### Exercise on films that contain boron: surface energy, minimum direct gap, electron affinity and mean nearest-neighbour distance

The table below lists the surface energy, minimum direct gap, electron affinity and mean nearest-neighbour distance of 12 films that contain boron, all calculated with LDA in CP2K.

\begin{tabular}{lrrrrrr}
\hline
crystal & crystal structure & film & surface energy (J/m²) & minimum direct gap (eV) & electron affinity (eV) & mean nearest-neighbour distance (Å) \\
\hline
B3AsN2(100) & Imm2 & 5.7 Å & 0.16 & 2.55 & 3.48 & 1.52 \\
Ga2BSb2As(100) & Imm2 & 4.0 Å & 0.53 & 1.02 & 4.01 & 2.21 \\
Al3InBAs5(11-20) & R3m & 3.9 Å & 0.56 & 1.58 & 3.94 & 2.28 \\
AlBSb2(11-20) & R3m & 4.0 Å & 0.57 & 1.15 & 4.20 & 2.28 \\
ScBSe3(100) & I-4m2 & 3.6 Å & 0.58 & 0.40 & 4.77 & 2.13 \\
Al2In2BAs5(010) & Cm & 6.0 Å & 0.79 & 0.48 & 4.89 & 2.32 \\
AlGaB2N4(11-20) & P3m1 & 5.8 Å & 0.84 & 2.10 & 3.26 & 1.54 \\
AlBBiAs(11-20) & R3m & 7.9 Å & 0.85 & 0.84 & 4.34 & 2.19 \\
BSbO4(100) & I-4 & 9.6 Å & 1.19 & 2.53 & 4.23 & 1.52 \\
BAs(110) & zinc blende & 11.8 Å & 1.89 & 1.17 & 5.10 & 2.02 \\
BP(110) & zinc blende & 6.4 Å & 2.39 & 1.42 & 5.37 & 1.89 \\
B6P(0001) & R-3m & 7.9 Å & 3.18 & 1.18 & 4.43 & 1.71 \\
\hline
\end{tabular}

Compare the mean nearest-neighbour distance with the minimum direct gap: where the first is larger, the second is usually smaller. The tendency does not hold for Al3InBAs5(11-20) and ScBSe3(100). The mean nearest-neighbour distance of Al3InBAs5(11-20) is larger, 2.28 Å against 2.13 Å, but its minimum direct gap, 1.58 eV, is larger than that of ScBSe3(100), 0.40 eV. The minimum direct gap is largest for B3AsN2(100), at 2.55 eV, and smallest for ScBSe3(100), at 0.40 eV.